Lattice parameter c and minimum direct gap in crystals of space group I-42d that contain sulfur

This table covers 16 crystals of space group I-42d that contain sulfur. It gives their lattice parameter c and minimum direct gap, calculated with HSE06. The program was the unnamed code.

```json
[
  {"crystal": "InAuS2", "c (Å)": 11.49, "minimum direct gap (eV)": 0.38},
  {"crystal": "GaAuS2", "c (Å)": 10.65, "minimum direct gap (eV)": 1.00},
  {"crystal": "CuInS2", "c (Å)": 11.19, "minimum direct gap (eV)": 1.29},
  {"crystal": "CuBiS2", "c (Å)": 11.78, "minimum direct gap (eV)": 1.51},
  {"crystal": "InAgS2", "c (Å)": 11.35, "minimum direct gap (eV)": 1.52},
  {"crystal": "Cd2SeS", "c (Å)": 12.01, "minimum direct gap (eV)": 1.74},
  {"crystal": "AlAuS2", "c (Å)": 10.58, "minimum direct gap (eV)": 1.90},
  {"crystal": "GaCuS2", "c (Å)": 10.53, "minimum direct gap (eV)": 2.15},
  {"crystal": "Ga2SiS", "c (Å)": 11.27, "minimum direct gap (eV)": 2.18},
  {"crystal": "AgGaS2", "c (Å)": 10.46, "minimum direct gap (eV)": 2.23},
  {"crystal": "NaInS2", "c (Å)": 10.50, "minimum direct gap (eV)": 3.09},
  {"crystal": "AlCuS2", "c (Å)": 10.48, "minimum direct gap (eV)": 3.15},
  {"crystal": "LiInS2", "c (Å)": 11.22, "minimum direct gap (eV)": 3.30},
  {"crystal": "GeS2", "c (Å)": 9.01, "minimum direct gap (eV)": 3.88},
  {"crystal": "LiGaS2", "c (Å)": 10.32, "minimum direct gap (eV)": 4.20},
  {"crystal": "SiS2", "c (Å)": 8.67, "minimum direct gap (eV)": 4.41}
]
```

The minimum direct gap and the lattice parameter c tend to move in opposite directions. A larger minimum direct gap usually comes with a smaller lattice parameter c. An exception: Cd2SeS has a larger minimum direct gap than GaAuS2 (1.74 eV against 1.00 eV). Its lattice parameter c is larger all the same (12.01 Å against 10.65 Å).

LiInS2 is also an exception. Its minimum direct gap is larger than that of GaCuS2, 3.30 eV against 2.15 eV. Yet its lattice parameter c is larger: 11.22 Å against 10.53 Å. The lattice parameter c is largest for Cd2SeS, 12.01 Å, and smallest for SiS2, 8.67 Å.